**Minimum direct gaps of crystals that contain aluminium**

For 8 crystals that contain aluminium, we calculated the minimum direct gaps with HSE06@PBE in GPAW, and the results are gathered in the table below. We take the crystal structures as relaxed earlier with rev-vdW-DF2. The mean atomic mass is not a calculated result. It follows directly from the chemical formula.

```
crystal,minimum direct gap (eV),mean atomic mass (u)
AlB3PN3 (Imm2),3.06,16.55
AlB3AsN3 (Imm2),2.93,22.04
TaAlPb2O6 (P4/mmm),2.91,71.83
AlPN2 (C2/m),2.69,21.49
AlB3SbN3 (Imm2),2.52,27.90
AlB4PN4 (Cm),2.25,15.72
AlGaB2N4 (P3m1),1.75,21.79
AlIn2N3 (Cmcm),1.54,49.77
```

- Among these crystals, AlB3PN3 has the largest minimum direct gap, at 3.06 eV, and AlIn2N3 the smallest minimum direct gap, at 1.54 eV.
- We find no clear connection between the minimum direct gap and the mean atomic mass in these crystals.
- For AlB3PN3 3.06 eV, AlB3AsN3 2.93 eV, AlB3SbN3 2.52 eV, which differ only in one element from the same group, the minimum direct gap decreases from each crystal to the next.